Point defects in crystals that contain carbon and their change in volume per atom and distance to the site's neighbours

The table that follows gathers 8 point defects in crystals that contain carbon together with their change in volume per atom and distance to the site's neighbours. The values are not measured but calculated, with r2SCAN as implemented in VASP.

```
crystal     crystal structure                      defect  change in volume (%)  mean distance to neighbours (Å)
Ta3NbC3                   R3m                    16.7% Sn                 7.751                             2.77
Hf4C3N                  Pm-3m   P-doped, cell of 32 atoms                 2.715                             2.44
TiSiC2                    R3m                     7.14% P                 3.949                             2.28
Ti2CS                P6_3/mmc  Hf-doped, cell of 32 atoms                 1.336                             2.23
Si4Ge2SnC3               P3m1                    8.33% Ga                 0.666                             2.22
TaNbC2                 P4/mmm  Ti-doped, cell of 32 atoms                −0.528                             2.20
TaNb2CN2                 P3m1  Mo-doped, cell of 24 atoms                −0.619                             2.20
SnC               zinc blende                     12.5% N                 0.448                             2.20
```

Of the crystals in the table, Ta3NbC3 with 16.7% Sn has the largest change in volume per atom, 7.751 %, and Mo-doped TaNb2CN2 the smallest, −0.619 %. By and large, change in volume per atom and distance to the site's neighbours move in the same direction in this table. Consider TiSiC2 with 7.14% P and P-doped Hf4C3N. The change in volume per atom is 3.949 % for TiSiC2 with 7.14% P and 2.715 % for P-doped Hf4C3N, so TiSiC2 with 7.14% P has the larger change in volume per atom. Its distance to the site's neighbours, however, is smaller: 2.28 Å, as against 2.44 Å.